Computed density and mean nearest-neighbour distance of crystals of space group Imm2

We calculated the density and mean nearest-neighbour distance of 10 crystals of space group Imm2 with PET-MAD-S 1.6 in UPET, and the table collects the results. Only the mean atomic mass is taken from the formula. The other values are calculated.

| crystal | mean atomic mass (u) | density (g/cm³) | mean nearest-neighbour distance (Å) |
|---|---|---|---|
| Na3LiAgBr2Cl3 | 45 | 3.32 | 2.77 |
| BaSrZr2O6 | 50 | 5.81 | 2.20 |
| BaTi2PbO6 | 54 | 6.96 | 2.01 |
| Ga3AsPN | 55 | 5.16 | 2.21 |
| SiGe2 | 58 | 4.39 | 2.41 |
| Ga5SbP4 | 59 | 4.55 | 2.39 |
| Ta2NbWO8 | 64 | 9.13 | 1.99 |
| AlIn2As2N | 70 | 5.47 | 2.33 |
| Zr2SeS | 73 | 6.35 | 2.69 |
| AlIn2Sb3 | 104 | 5.21 | 2.72 |

Comparing any two crystals, the one with the larger mean nearest-neighbour distance usually has the lower density. For Zr2SeS and Ga3AsPN, the mean nearest-neighbour distance is 2.69 Å and 2.21 Å, and the density is 6.35 g/cm³ and 5.16 g/cm³. Here the crystal with the larger mean nearest-neighbour distance has the higher density, against the tendency. Of the crystals listed, 3 contain oxygen. Their mean density is 7.30 g/cm³, compared with 4.92 g/cm³ for the others. The density ranges from 3.32 g/cm³ for Na3LiAgBr2Cl3 to 9.13 g/cm³ for Ta2NbWO8.